**C-axis phonon-limited resistivity at 300 K, electron mean free path at 300 K, mean nearest-neighbour distance and Drude plasma energy in a set of crystals that contain copper**

This brief collects calculated values of c-axis phonon-limited resistivity at 300 K, electron mean free path at 300 K, mean nearest-neighbour distance and Drude plasma energy for 11 crystals that contain copper. All calculations were done with PBEsol in the unnamed plane-wave code.

| crystal | c-axis phonon-limited resistivity at 300 K (μΩ cm) | electron mean free path at 300 K (nm) | mean nearest-neighbour distance (Å) | Drude plasma energy (eV) |
|---|---|---|---|---|
| Cu3Ag (I4/mmm) | 2.0 | 36 | 2.62 | 8.80 |
| ZnNiCu2 (P4/mmm) | 7.1 | 31 | 2.50 | 5.88 |
| InCu2 (P4/nmm) | 5.2 | 15 | 2.56 | 9.29 |
| CuAgSn (R-3m) | 18.5 | 15 | 2.58 | 6.47 |
| Cu2Sn (P4/nmm) | 6.9 | 14 | 2.56 | 8.09 |
| CuAg2Sn (I-4m2) | 13.6 | 14 | 2.85 | 6.64 |
| LaCuSi (P6_3/mmc) | 148.4 | 8 | 2.66 | 2.48 |
| CuPt3 (P-6m2) | 12.2 | 8 | 2.65 | 7.42 |
| ZrCu (P4/nmm) | 20.0 | 7 | 2.68 | 5.02 |
| CuMo (P4/mmm) | 24.8 | 6 | 2.56 | 7.63 |
| CuAuPdSn2 (P3m1) | 35.7 | 6 | 2.63 | 5.95 |

As a rule, the electron mean free path at 300 K is shorter where the c-axis phonon-limited resistivity at 300 K is higher, though the trend is not strict. One exception is CuAgSn. Its c-axis phonon-limited resistivity at 300 K of 18.5 μΩ cm is higher than the 6.9 μΩ cm of Cu2Sn, but its electron mean free path at 300 K, 15 nm, is longer than that of Cu2Sn, 14 nm. Taking only the 3 crystals that contain silver, the electron mean free path at 300 K averages 22 nm. The remaining crystals average 12 nm.